Net spin moments per atom of crystals of three elements

13 crystals of three elements were calculated with r2SCAN in VASP 6.6.1. The table gives their net spin moments per atom. Structures were relaxed beforehand with PBE. Unlike the other columns, mean atomic mass follows directly from the formula.

```
crystal           net moment per atom (μB)  mean atomic mass (u)
Li8VO6 (R-3)                         0.067                    13
TiVO4 (Pmc2_1)                       0.167                    27
MgCuO2 (Ama2)                        0.251                    30
CaMnO2 (C2/m)                        0.000                    32
NiCuF4 (Cmmm)                        0.500                    33
MgVP2 (P6_3/mmc)                     0.214                    34
NaCrS2 (C2/m)                        0.000                    35
Co2NiCu (Pmm2)                       1.079                    60
CrWN2 (P3m1)                         0.508                    66
Mn4SbAs3 (P-6m2)                     1.721                    71
GaMo4Se8 (F-43m)                     0.077                    83
CrAuSe2 (P-3m1)                      0.760                   102
MnCdTe2 (Pmmm)                       0.000                   106
```

Net spin moment per atom and mean atomic mass look unrelated across these entries.